**Lattice parameter c and density calculated for crystals with the wurtzite structure**

Listed below are the lattice parameter c and density of 11 crystals with the wurtzite structure. The values were calculated with the chgnet package at the CHGNet 0.3.0+D3(BJ) level.

| crystal | c (Å) | density (g/cm³) |
|---|---|---|
| HgS | 6.9332 | 7.41 |
| InN | 5.7495 | 6.83 |
| GaN | 5.1777 | 6.06 |
| CuI | 7.0883 | 5.94 |
| CuBr | 6.5197 | 5.44 |
| InP | 6.8079 | 4.82 |
| CdS | 6.7980 | 4.74 |
| CuCl | 6.1495 | 4.39 |
| AlSb | 7.2480 | 4.29 |
| ZnS | 6.2387 | 4.14 |
| AlP | 6.2876 | 2.39 |

The highest density is found for HgS (7.41 g/cm³), the lowest for AlP (2.39 g/cm³). A clear connection between lattice parameter c and density cannot be established from these data. A steady rise in density is observed along the series CuCl 4.39 g/cm³, CuBr 5.44 g/cm³, CuI 5.94 g/cm³, in which one element is exchanged for successively heavier members of the same group.